## Calculated formation energy, elastic constant C33, elastic constant C13 and maximum zone-centre phonon frequency without LO shift for a set of crystals of space group I4/mmm that contain tin

Using PET-OMAD-S within UPET, we calculated the formation energy, elastic constant C33, elastic constant C13 and maximum zone-centre phonon frequency without LO shift of 8 crystals of space group I4/mmm that contain tin. The results are collected in the table.

| crystal | formation energy (eV/atom) | C33 (GPa) | C13 (GPa) | max. phonon at Γ, no LO shift (cm⁻¹) |
|---|---|---|---|---|
| In2AgSn2 | 0.003 | 57.0 | 45.48 | 112.74 |
| In2AuSn2 | −0.052 | 59.1 | 48.81 | 115.98 |
| In2CuSn2 | 0.046 | 54.5 | 46.17 | 121.10 |
| Au2Sn | −0.103 | 178.9 | 99.57 | 129.12 |
| AgAuSn | −0.126 | 126.2 | 76.47 | 148.37 |
| LaScSn | −0.653 | 93.8 | 43.67 | 207.59 |
| Cd2SnS3 | −0.511 | 136.7 | 42.46 | 258.53 |
| Cs2Mg5Sn3 | −0.255 | 26.0 | 15.47 | 260.07 |

The data indicate an inverse tendency: where the formation energy is higher, the maximum zone-centre phonon frequency without LO shift is mostly lower. A counterexample is given by Cs2Mg5Sn3 and LaScSn. With a formation energy of −0.255 eV/atom, Cs2Mg5Sn3 exceeds LaScSn (−0.653 eV/atom) in this respect, but its maximum zone-centre phonon frequency without LO shift, 260.07 cm⁻¹, is higher than the 207.59 cm⁻¹ found for LaScSn. The formation energy ranges from −0.653 eV/atom for LaScSn to 0.046 eV/atom for In2CuSn2. Averaged over the 3 crystals that contain indium, the formation energy is −0.001 eV/atom. The other crystals average −0.330 eV/atom.